**Calculated density and volume per atom for crystals that contain oxygen**

I calculated the density and volume per atom for 13 crystals that contain oxygen with PBE, using Quantum ESPRESSO 7.5, and put the results in the table below. The mean atomic mass doesn't come out of the calculations at all. It is fixed by the formula.

| crystal | density (g/cm³) | mean atomic mass (u) | volume per atom (Å³) |
|---|---|---|---|
| In2CO (R-3m) | 7.7 | 64.41 | 13.947 |
| RuWO4 (Cmmm) | 8.7 | 58.15 | 11.049 |
| AlRu2BiO6 (R3) | 7.7 | 53.41 | 11.588 |
| ZrHf2TiO8 (P-42m) | 7.8 | 52.01 | 11.010 |
| MgZnCd2O4 (Pm) | 5.5 | 47.31 | 14.354 |
| LaYAl2O6 (R32) | 5.8 | 37.78 | 10.838 |
| HfTi3O8 (P2/m) | 5.6 | 37.51 | 11.192 |
| Ca2ZrTiO6 (I4/m) | 4.2 | 31.52 | 12.416 |
| SiGe3O8 (P2/m) | 5.6 | 31.16 | 9.314 |
| Na7InO4 (Cmmm) | 2.6 | 28.31 | 17.898 |
| VCrO4 (Cmcm) | 3.9 | 27.82 | 11.836 |
| Mg6MnO8 (Fm-3m) | 3.6 | 21.92 | 10.083 |
| TiSi3O8 (P-4) | 2.0 | 21.68 | 17.585 |

Of all the crystals listed, RuWO4 has the highest density and TiSi3O8 the lowest density: 8.7 g/cm³ and 2.0 g/cm³, respectively. As a rule, a higher density goes along with a higher mean atomic mass in this table, though it doesn't hold for every pair. ZrHf2TiO8 and In2CO go against it. The density of ZrHf2TiO8 is higher than that of In2CO (7.8 g/cm³ and 7.7 g/cm³), but the mean atomic mass of ZrHf2TiO8 is lower: 52.01 u compared with 64.41 u.